## Results for films with (10-11) faces: ionisation energy, surface energy, electron affinity and mean nearest-neighbour distance

For 9 films with (10-11) faces, the ionisation energy, surface energy, electron affinity and mean nearest-neighbour distance were calculated with r2SCAN using the unnamed code. The results are tabulated below.

| crystal | crystal structure | film | ionisation energy (eV) | surface energy (J/m²) | electron affinity (eV) | mean nearest-neighbour distance (Å) |
|---|---|---|---|---|---|---|
| KSbO3(10-11) | R-3 | 13.6 Å | 5.03 | 0.73 | 1.8 | 2.092 |
| CaSnO3(10-11) | R-3 | 9.1 Å | 5.23 | 1.45 | 2.4 | 2.059 |
| Hf2CN4(10-11) | P-3m1 | 11.3 Å | 5.74 | 1.04 | 2.7 | 1.710 |
| MgZn2N2(10-11) | P-3m1 | 7.7 Å | 4.05 | 1.15 | 3.3 | 2.067 |
| BaCd2As2(10-11) | P-3m1 | 10.4 Å | 4.57 | 0.73 | 3.9 | 2.791 |
| SnSb2Te2S2(10-11) | R-3m | 3.5 Å | 4.60 | 0.34 | 4.6 | 2.658 |
| TiNiO3(10-11) | R-3 | 8.4 Å | 6.14 | 1.47 | 4.6 | 1.856 |
| CoAs2O6(10-11) | P-31m | 9.1 Å | 6.71 | 1.02 | 5.2 | 1.817 |
| GeO2(10-11) | P3_121 | 13.8 Å | 7.88 | 1.53 | 6.8 | 1.713 |

The surface energy was highest for GeO2(10-11), with 1.53 J/m², and lowest for SnSb2Te2S2(10-11), with 0.34 J/m². Crystals with a larger mean nearest-neighbour distance mostly had a lower surface energy.

Against this, TiNiO3(10-11) had a larger mean nearest-neighbour distance than Hf2CN4(10-11) (1.856 Å and 1.710 Å), while its surface energy was higher (1.47 J/m² and 1.04 J/m²). The mean surface energy was 1.24 J/m² for the 5 crystals that contain oxygen and 0.81 J/m² for all other entries.